### Table of formation energy and mean nearest-neighbour distance for crystals of space group I4/mcm

The formation energy and mean nearest-neighbour distance of 8 crystals of space group I4/mcm are listed below. They were computed with CP2K 2026.2, using PBE. The mean atomic mass in the table was not calculated. It is taken from the formula.

```
crystal  formation energy (eV/atom)  mean atomic mass (u)  mean nearest-neighbour distance (Å)
SrHfO3                       -3.445                 62.82                                 2.19
SrSnO3                       -2.072                 50.87                                 2.21
CaTiO3                       -3.140                 27.19                                 2.06
CdPbS2                       -0.465                 95.93                                 2.76
In2Ni                        -0.096                 96.11                                 2.76
SrTaNO2                      -2.454                 62.91                                 2.16
HgPbS2                       -0.203                117.98                                 2.78
GaBiO3                       -1.276                 65.34                                 2.10
```

As a tendency, the mean nearest-neighbour distance is larger in crystals whose mean atomic mass is higher. This does not hold for every pair. GaBiO3 and SrSnO3 go against this tendency. The mean atomic mass of GaBiO3 is higher, 65.34 u against 50.87 u. Yet its mean nearest-neighbour distance is smaller, 2.10 Å against 2.21 Å. The mean nearest-neighbour distance of HgPbS2 is 2.78 Å, the largest in the table. The mean nearest-neighbour distance of CaTiO3 is 2.06 Å, the smallest.